**Crystals with the wurtzite structure and their formation energy, density and lattice parameter a**

Each row is one of 16 crystals with the wurtzite structure. The columns give the formation energy, density and lattice parameter a. These were calculated in UPET 0.3.1 with PET-MAD-S 1.6.

| crystal | formation energy (eV/atom) | density (g/cm³) | a (Å) |
|---|---|---|---|
| WP | 0.1658 | 10.996 | 3.0440 |
| TaAs | 0.0910 | 11.374 | 3.0943 |
| TaN | −0.9271 | 12.593 | 3.1252 |
| BP | −0.4752 | 2.961 | 3.1960 |
| CuCl | −0.5562 | 4.296 | 3.7591 |
| CuSe | −0.1830 | 5.892 | 3.7794 |
| AlP | −0.7314 | 2.337 | 3.8687 |
| CdAs | 0.1298 | 5.768 | 4.0095 |
| InSe | −0.3845 | 5.212 | 4.0297 |
| InSi | 0.4716 | 4.425 | 4.0373 |
| GaSb | −0.2252 | 5.498 | 4.3246 |
| HgSe | −0.2575 | 7.787 | 4.3718 |
| MgTe | −1.0829 | 3.729 | 4.5729 |
| InSb | −0.2290 | 5.617 | 4.6057 |
| BiAs | 0.1944 | 6.978 | 5.0514 |
| BiSb | 0.1644 | 6.722 | 5.3692 |

In this table, the formation energy does not follow the lattice parameter a in any clear way.